### Calculated outward shift of the neighbours, maximum shift of a host atom and density of states near the Fermi level of aluminium vacancies

The 14 aluminium vacancies in the table below were calculated with PBEsol in the unnamed code, and for each we give the outward shift of the neighbours, maximum shift of a host atom and density of states near the Fermi level.

| crystal | crystal structure | defect | mean outward shift of neighbours (Å) | max. shift of a host atom (Å) | DOS within 0.4 eV of the Fermi level (states/eV per atom) |
|---|---|---|---|---|---|
| Al2Cu | Cmcm | Al vacancy (next to 6 Al and 6 Cu), cell of 35 atoms | -0.08 | 0.625 | 0.346 |
| La2MgZn3Al4 | P-4m2 | Al vacancy (site 3 of 3), cell of 29 atoms | -0.20 | 0.585 | 0.442 |
| Zr6Al2Fe | P-62m | Al vacancy, cell of 26 atoms | -0.05 | 0.260 | 1.127 |
| TiAl6Mo | C2/m | Al vacancy (next to 8 Al, 1 Mo and 3 Ti), cell of 23 atoms | -0.04 | 0.183 | 0.417 |
| Al2CoCu | P4/mmm | Al vacancy, cell of 31 atoms | -0.04 | 0.135 | 0.459 |
| MgAl3B8 | Pmmm | Al vacancy (site 1 of 2), cell of 47 atoms | 0.01 | 0.106 | 0.111 |
| TaAlCu2 | P4/mmm | Al vacancy, cell of 31 atoms | -0.07 | 0.080 | 0.557 |
| Nb3AlC2 | P6_3/mmc | Al vacancy, cell of 47 atoms | -0.01 | 0.074 | 0.353 |
| Al6Co3NiRu2 | Pmmm | Al vacancy (next to 6 Al, 4 Co and 4 Ru), cell of 23 atoms | -0.03 | 0.070 | 0.703 |
| V2AlC | P6_3/mmc | Al vacancy, cell of 31 atoms | -0.01 | 0.061 | 0.623 |
| Al3Rh2Ru | P4/mmm | Al vacancy (14-fold site), cell of 23 atoms | -0.02 | 0.060 | 0.518 |
| TaNbAl6 | Cmmm | Al vacancy (site 1 of 3), −0.75% biaxial strain in the (010) plane, cell of 31 atoms | -0.03 | 0.060 | 0.291 |
| Ti4Al2WC3 | R3m | Al vacancy (next to 6 Al and 6 Ti), cell of 39 atoms | 0.00 | 0.030 | 0.448 |
| Nb6AlGa | Pm-3 | Al vacancy, cell of 31 atoms | 0.00 | 0.020 | 1.274 |

Crystals with a larger maximum shift of a host atom tend to have a smaller outward shift of the neighbours, though not necessarily without exceptions. One exception is given by the Al vacancy in MgAl3B8 and the Al vacancy in TaNbAl6: the maximum shift of a host atom is larger for the Al vacancy in MgAl3B8 (0.106 Å) than for the Al vacancy in TaNbAl6 (0.060 Å), while the outward shift of the neighbours is larger for the Al vacancy in MgAl3B8 (0.01 Å) than for the Al vacancy in TaNbAl6 (-0.03 Å). Looking at the outward shift of the neighbours, the largest value belongs to the Al vacancy in MgAl3B8 (0.01 Å) and the smallest to the Al vacancy in La2MgZn3Al4 (-0.20 Å).